Below you'll find 11 crystals of space group P4/mmm with their maximum atomic spin moment and density of states near the Fermi level. These are calculated values. The method was PBE, run in Quantum ESPRESSO 7.5.

```
crystal    max. spin moment of an atom (μB)  DOS within 0.2 eV of the Fermi level (states/eV per atom)
Ca2VMnO6                               2.45                                                       0.21
Sr2ZrRuO6                              1.09                                                       0.23
MgVSO2                                 0.78                                                       0.26
TiNbSn2O6                              0.08                                                       0.28
Al2CoAg                                0.58                                                       0.31
Sr2FeOsO6                              3.35                                                       0.41
La2CrFeO6                              2.70                                                       0.46
Zn2CoAu                                0.23                                                       0.46
Sr2NiOsO6                              1.14                                                       0.55
YMn2Ge2C                               0.63                                                       0.64
CoAgO2                                 2.56                                                       0.92
```

Sorting by density of states near the Fermi level doesn't bring the maximum atomic spin moment into any clear order. The largest maximum atomic spin moment belongs to Sr2FeOsO6, with 3.35 μB. The smallest belongs to TiNbSn2O6, with 0.08 μB.